### Lattice parameter a and elastic constant C44 across a set of crystals of space group R3m

For 16 crystals of space group R3m, we calculated the lattice parameter a and elastic constant C44 with PET-MAD-S 1.6+D3(BJ) in UPET 0.3.1, and the results are listed in the table.

| crystal | a (Å) | C44 (GPa) |
|---|---|---|
| AlGa4N5 | 3.1531 | 99 |
| GaTlGe2Te2 | 4.1370 | 11 |
| ZnS | 3.7893 | 28 |
| VAlC2 | 3.2422 | 57 |
| Al3GaSbAs3 | 4.0769 | 32 |
| LiGaTeS | 4.0853 | 10 |
| Zn2Cd2SeS3 | 3.9976 | 17 |
| AlGaSbP | 4.0691 | 32 |
| AlGa3TlSb5 | 4.3914 | 21 |
| AlIn4Sb2P3 | 4.2690 | 23 |
| MgZn4Se2S3 | 3.9026 | 24 |
| Al3Ga4As7 | 3.9915 | 36 |
| Bi3SbTe3Se3 | 4.2446 | 20 |
| ScSbTeSe2 | 4.0211 | 24 |
| YSc2InN4 | 3.2727 | 109 |
| MgCd4Te3Se2 | 4.4703 | 12 |

Here lattice parameter a and elastic constant C44 tend to go in opposite directions: where the lattice parameter a is larger, the elastic constant C44 is mostly lower. The tendency does not hold everywhere. Take AlGa3TlSb5 and LiGaTeS: AlGa3TlSb5 has the larger lattice parameter a, 4.3914 Å against 4.0853 Å, but its elastic constant C44 of 21 GPa is higher than the 10 GPa of LiGaTeS.